**Formation energy and mean nearest-neighbour distance across crystals of two elements**

The formation energy and mean nearest-neighbour distance below are computed values. We got them with SevenNet-l3i5+D3(BJ) in SevenNet, for 10 crystals of two elements. Don't count the mean atomic mass as a result. It comes from the formula alone.

| crystal | structure | mean atomic mass (u) | formation energy (eV/atom) | mean nearest-neighbour distance (Å) |
|---|---|---|---|---|
| Na3Bi | Fm-3m | 69 | -0.42 | 3.23 |
| Sb2S3 | R-3m | 68 | -0.36 | 2.70 |
| MgCl2 | CdI2 type | 32 | -2.00 | 2.50 |
| La2O3 | P-3m1 | 65 | -3.52 | 2.43 |
| MoS2 | P6_3/mmc | 53 | -1.01 | 2.40 |
| CoSi | P2_13 | 44 | -0.76 | 2.30 |
| MgO | rock salt | 20 | -2.84 | 2.10 |
| SiC | wurtzite | 20 | -0.31 | 1.88 |
| Nb2O5 | Pbam | 38 | -2.41 | 1.87 |
| TiO2 | P6_222 | 27 | -2.92 | 1.82 |

Put the mean atomic mass next to the mean nearest-neighbour distance. Mostly, when one goes up, so does the other. The trend isn't perfect. Compare MoS2 with MgCl2. Mean atomic mass: 53 u and 32 u. Mean nearest-neighbour distance: 2.40 Å and 2.50 Å. So MoS2 has the higher mean atomic mass, but its mean nearest-neighbour distance is smaller. For the mean nearest-neighbour distance, the two ends are Na3Bi at 3.23 Å and TiO2 at 1.82 Å.